**Results for crystals that contain nickel: elastic constant C44 and volume per atom**

The table gives elastic constant C44 and volume per atom for 19 crystals that contain nickel, calculated with MACE-MPA-0 in MACE 0.3.16.

\begin{tabular}{lrr}
\hline
crystal & C44 (GPa) & volume per atom (Å³) \\
\hline
MgTiNi2Bi2 (R3m) & 40.2 & 19.659 \\
ZrNiGe (half-Heusler) & 78.3 & 17.077 \\
NbNiMo2 (Heusler) & 76.5 & 15.049 \\
AlNi2Sb (P4mm) & 3.5 & 14.994 \\
ZrNiPtSi2 (I-4m2) & 82.9 & 14.822 \\
NiMo2 (I4/mcm) & 82.2 & 13.882 \\
Ni4CuPdSn2 (R-3m) & 29.2 & 13.741 \\
NiPtRu6 (P-6m2) & 135.1 & 13.681 \\
TaNiSi2 (P4/mmm) & 79.0 & 13.390 \\
Ni2PdPt (P4mm) & 107.0 & 13.371 \\
GdNi3B (Pm-3m) & 5.7 & 13.165 \\
Al5Ni2IrRu2 (P4mm) & 111.2 & 13.014 \\
AlNiCu2 (R3m) & 54.8 & 12.324 \\
Fe3Ni4Pt (P4/mmm) & 121.5 & 11.972 \\
Co3Ni3Ru2 (P4mm) & 133.4 & 11.748 \\
FeCo3Ni3Pd (P4mm) & 122.9 & 11.736 \\
FeCoNi2 (F-43m) & 156.1 & 11.330 \\
FeCo2Ni (P4/mmm) & 118.2 & 11.263 \\
MnCoNi6 (P4/mmm) & 127.9 & 11.224 \\
\hline
\end{tabular}

At the top of the range in volume per atom stands MgTiNi2Bi2, with 19.659 Å³. At the bottom stands MnCoNi6, with 11.224 Å³. On the whole, the elastic constant C44 is lower where the volume per atom is larger. ZrNiPtSi2 and GdNi3B are an exception. The volume per atom of ZrNiPtSi2, 14.822 Å³, exceeds that of GdNi3B, 13.165 Å³, yet the elastic constant C44 of ZrNiPtSi2 is higher: 82.9 GPa against 5.7 GPa. Taking the 5 crystals that contain cobalt, the volume per atom averages 11.460 Å³, against 14.296 Å³ for the remainder.